# Elastic constant C33, elastic constant C13 and formation energy for crystals of two elements

Below are 10 crystals of two elements with their elastic constant C33, elastic constant C13 and formation energy. Each value was computed in UPET 0.3.1 at the PET-MAD-S 1.6 level.

| crystal | C33 (GPa) | C13 (GPa) | formation energy (eV/atom) |
|---|---|---|---|
| MoP (WC type) | 441 | 128.8 | -0.6951 |
| Al3W2 (I4/mmm) | 314 | 117.4 | 0.0578 |
| AlMo3 (P4/mmm) | 261 | 171.3 | -0.0362 |
| TiMo2 (I4/mmm) | 250 | 105.7 | -0.1802 |
| NbMo2 (P-3m1) | 246 | 122.8 | -0.0454 |
| NbCu2 (P6_422) | 246 | 93.1 | 0.2290 |
| NbCu (I4_1/amd) | 238 | 95.2 | 0.2536 |
| Sc3Ru2 (P6_3/m) | 211 | 78.5 | -0.2976 |
| Ge11Pb (P3m1) | 121 | 27.1 | 0.0899 |
| Ba5Al9 (R-3m) | 71 | 22.2 | -0.2917 |

The formation energy spans from -0.6951 eV/atom for MoP to 0.2536 eV/atom for NbCu. Plotted against the elastic constant C33, the formation energy shows no clear pattern. Elastic constant C33: 250 GPa for TiMo2, 246 GPa for NbCu2. Formation energy: -0.1802 eV/atom and 0.2290 eV/atom. Close in the first, clearly apart in the second.